Comparing distance to the site's neighbours and change in volume per atom among point defects in crystals that contain sulfur

The following table gives calculated values for the distance to the site's neighbours and change in volume per atom of 10 point defects in crystals that contain sulfur. The calculations were carried out in SevenNet 0.13.0 with SevenNet-l3i5.

```
crystal	crystal structure	defect	mean distance to neighbours (Å)	change in volume (%)
Zn3Cd2S5	R3m	6.67% Sb	2.71	2.6
SnS2	Fd-3m	25% Au	2.55	-3.4
ThSiS	I4/mmm	P-doped, cell of 30 atoms	2.89	0.3
Zn3Al2S6	R3	In-doped, cell of 33 atoms	2.52	2.2
LiAuS	Fddd	Br-doped, cell of 24 atoms	2.74	1.5
Mg2Zn2SeS3	P3m1	As-doped, cell of 32 atoms	2.39	0.1
Mg4TeSeS2	Imma	P-doped, cell of 32 atoms	2.74	0.2
BeAg2SiS4	I-4	Sb-doped, cell of 40 atoms	2.48	2.6
CsCrS2	R-3m	Sb-doped, cell of 28 atoms	2.66	2.7
Sn2SeS	R-3m	14.3% Cl	3.11	1.3
```

The change in volume per atom ranges from -3.4 % for SnS2 with 25% Au to 2.7 % for Sb-doped CsCrS2. If we compare distance to the site's neighbours and change in volume per atom, no consistent pattern emerges in this set.